We calculated the density, mean nearest-neighbour distance and density of states near the Fermi level of 11 crystals that contain nickel. The method was PBE, and the program was CP2K 2026.2. The results are in the table. The mean atomic mass in the table followed directly from each formula.

| crystal | structure | mean atomic mass (u) | density (g/cm³) | mean nearest-neighbour distance (Å) | DOS within 0.2 eV of the Fermi level (states/eV per atom) |
|---|---|---|---|---|---|
| Al4Ni3Pt | Pm | 59.89 | 7.623 | 2.45 | 0.4 |
| MgNi3C | Pm-3m | 42.48 | 6.312 | 2.07 | 0.9 |
| Al2NiCu | P4mm | 44.05 | 5.537 | 2.49 | 0.3 |
| InNiCu | P3m1 | 79.02 | 8.773 | 2.57 | 0.5 |
| NiCuSn2 | P-6m2 | 89.91 | 7.940 | 2.62 | 0.4 |
| LaNi2Ge2 | I4/mmm | 80.31 | 7.451 | 2.58 | 0.8 |
| NiRuSi4 | R-3m | 45.35 | 5.248 | 2.38 | 0.3 |
| NiRuGe2 | P4/mmm | 76.26 | 9.218 | 2.60 | 0.6 |
| NiHgPb4 | I422 | 181.35 | 11.353 | 3.04 | 0.5 |
| VNiSi2Ge2 | F222 | 51.84 | 6.175 | 2.64 | 0.8 |
| TiCo3Ni3W | Pmm2 | 73.07 | 10.354 | 2.52 | 0.6 |

The largest mean nearest-neighbour distance belonged to NiHgPb4. It came to 3.04 Å. The smallest belonged to MgNi3C, at 2.07 Å. Mean atomic mass and mean nearest-neighbour distance tended to rise together. A higher mean atomic mass usually came with a larger mean nearest-neighbour distance. Compare InNiCu with VNiSi2Ge2. The mean atomic mass of InNiCu was 79.02 u, that of VNiSi2Ge2 was 51.84 u. The mean nearest-neighbour distance came to 2.57 Å and 2.64 Å. So the mean nearest-neighbour distance of InNiCu was smaller, against the tendency.